In VASP, with PBE, the band gaps were calculated for 6 crystals with the rock-salt structure, and the table reports the results. Before these calculations, all structures were relaxed with r2SCAN. The mean atomic mass is not a calculated result but follows from the formula.

| crystal | mean atomic mass (u) | band gap (eV) |
|---|---|---|
| CdTe | 120.00 | 0.000 |
| SnSe | 98.84 | 0.000 |
| TaC | 96.48 | 0.000 |
| CdS | 72.23 | 0.252 |
| YN | 51.46 | 0.196 |
| LiCl | 21.20 | 6.395 |

In general, a higher mean atomic mass goes with a smaller band gap in this table. The tendency does not hold for CdS and YN. Of the two, CdS has the higher mean atomic mass (72.23 u against 51.46 u), while its band gap is larger: 0.252 eV against 0.196 eV.